This section reports calculated mean nearest-neighbour distance, maximum atomic spin moment and density for 14 crystals of space group P4/nmm. All values come from PBE calculations carried out in VASP.

| crystal | mean nearest-neighbour distance (Å) | max. spin moment of an atom (μB) | density (g/cm³) |
|---|---|---|---|
| NiRh | 2.5384 | 0.5 | 10.674 |
| CeRuPO | 2.3362 | 0.6 | 7.396 |
| EuAgPdAs2 | 2.7109 | 6.5 | 8.193 |
| CeRh2As2 | 2.6131 | 0.4 | 8.993 |
| NdSbTe | 3.1692 | 3.0 | 7.250 |
| TaMnP | 2.4242 | 1.7 | 11.089 |
| NaMnSb | 2.9193 | 3.7 | 4.530 |
| FeBiAsS | 2.5928 | 2.0 | 7.201 |
| NdRh2As2 | 2.6283 | 3.1 | 8.970 |
| YMnAs2 | 2.6513 | 1.9 | 6.558 |
| FeBrCl | 2.7701 | 3.5 | 4.277 |
| EuZn2Ge2 | 2.6812 | 6.6 | 7.094 |
| BaMnGe | 2.8252 | 3.4 | 4.957 |
| CeAsO | 2.3703 | 0.6 | 7.298 |

Crystals with a larger maximum atomic spin moment tend, on the whole, to have a larger mean nearest-neighbour distance as well. An exception is EuZn2Ge2 compared with NdSbTe: although the maximum atomic spin moment of EuZn2Ge2 is larger (6.6 μB against 3.0 μB), its mean nearest-neighbour distance is smaller (2.6812 Å against 3.1692 Å). Of the crystals listed, EuZn2Ge2 has the largest maximum atomic spin moment, at 6.6 μB, and CeRh2As2 the smallest maximum atomic spin moment, at 0.4 μB.